The table lists defect formation energy and gap between filled and empty levels for 13 point defects in crystals that contain zinc, calculated with r2SCAN in the unnamed code.

```
crystal      crystal structure                                                defect  defect formation energy (eV)  gap between filled and empty levels (eV)
Zn5Te3S2                   R3m            Zn vacancy (site 2 of 5), cell of 29 atoms                           2.2                                      0.00
Zn2Hg3Te4Se                R3m                     Cu interstitial, cell of 31 atoms                           1.4                                      0.00
MgZnSe2                   R-3m                          Mg vacancy, cell of 27 atoms                           4.0                                      0.00
Ca3Zn2Cu2P4              P-3m1   Ca vacancy (next to 6 Cu and 6 P), cell of 32 atoms                           3.8                                      0.00
MgZnTe2                    R3m     Te-on-Zn antisite (site 2 of 2), cell of 32 atoms                           2.7                                      0.72
Zn3CdO4                   P3m1                   Zn-on-Cd antisite, cell of 32 atoms                          −1.1                                      0.75
Zn3TeSeS                  P3m1                      S interstitial, cell of 37 atoms                           1.4                                      0.79
Zn2SiGeAs4                 I-4                   Si-on-Ge antisite, cell of 40 atoms                          −0.2                                      1.08
Zn4Te2SeS                   Cm                      O interstitial, cell of 33 atoms                          −0.2                                      1.57
ZnCdTe2                    R3m  Te vacancy (next to 1 Cd and 3 Zn), cell of 27 atoms                           3.0                                      1.58
Zn4TeSe2S                I-42m                    Se-on-S antisite, cell of 32 atoms                           0.3                                      1.88
MgZn4Se4S                  R3m            Se vacancy (site 3 of 4), cell of 29 atoms                           4.0                                      2.07
MgZnO2                     R3m                      O interstitial, cell of 29 atoms                           1.5                                      2.39
```

With almost equal gaps between filled and empty levels, 1.57 eV for the O interstitial in Zn4Te2SeS and 1.58 eV for the Te vacancy in ZnCdTe2, the two crystals still differ clearly in defect formation energy: −0.2 eV against 3.0 eV. No consistent trend links gap between filled and empty levels and defect formation energy in these data.

Only neutral defects are considered, and the atoms removed or added are exchanged with the pure elements.